Calculated densities of states near the Fermi level for crystals that contain germanium

This table collects calculated densities of states near the Fermi level for 10 crystals that contain germanium. The calculations used PBEsol and were carried out in FLEUR MaX-R8.1. The crystal structures were relaxed with PBE before these calculations. No calculation is needed for the mean atomic mass, which is fixed by the formula.

```
crystal     structure  mean atomic mass (u)  DOS within 0.2 eV of the Fermi level (states/eV per atom)
Ti3TaSi3Ge         Pm                 60.18                                                      0.556
Ni2Ge3          P-3m1                 67.06                                                      0.552
SiGe        NiAs type                 50.36                                                      0.373
LaAl2Ge2        P-3m1                 67.63                                                      0.370
LuCdGe         P6_3mc                120.00                                                      0.366
CoNiSiGe       Pmc2_1                 54.59                                                      0.361
HfTi3Si3Ge         Pm                 59.87                                                      0.306
Pt4Si3Ge          R3m                117.15                                                      0.223
WSiGe            Cmcm                 94.85                                                      0.172
Si7Ge              R3                 33.65                                                      0.104
```

The largest and smallest values of density of states near the Fermi level are found for Ti3TaSi3Ge (0.556 states/eV per atom) and Si7Ge (0.104 states/eV per atom) respectively. The data give no clear connection between density of states near the Fermi level and mean atomic mass.